For each of 9 crystals of space group I4_1md, we calculated the density, elastic constant C13 and elastic constant C11 with SevenNet-0, using SevenNet.

| crystal | density (g/cm³) | C13 (GPa) | C11 (GPa) |
|---|---|---|---|
| CrMoB2 | 7.5 | 260 | 389 |
| FeMoB2 | 7.6 | 231 | 334 |
| TaN | 14.7 | 217 | 583 |
| NbN | 8.0 | 195 | 559 |
| WAs | 12.9 | 187 | 216 |
| NbP | 6.3 | 127 | 291 |
| TaAs | 12.0 | 123 | 247 |
| NbAs | 7.7 | 108 | 229 |
| Al2TeS2 | 3.1 | 10 | 46 |

Al2TeS2 and CrMoB2 mark the lower and upper limits of the elastic constant C13, with 10 GPa and 260 GPa respectively. Crystals with a higher elastic constant C11 tend to have a higher elastic constant C13 as well, though not without exceptions. The trend has exceptions. TaN has a higher elastic constant C11 than CrMoB2 (583 GPa against 389 GPa), yet its elastic constant C13, 217 GPa, is lower than that of CrMoB2, 260 GPa. The elastic constant C13 falls without a break along NbN 195 GPa, NbP 127 GPa, NbAs 108 GPa, where one element is replaced by the one below it in the periodic table.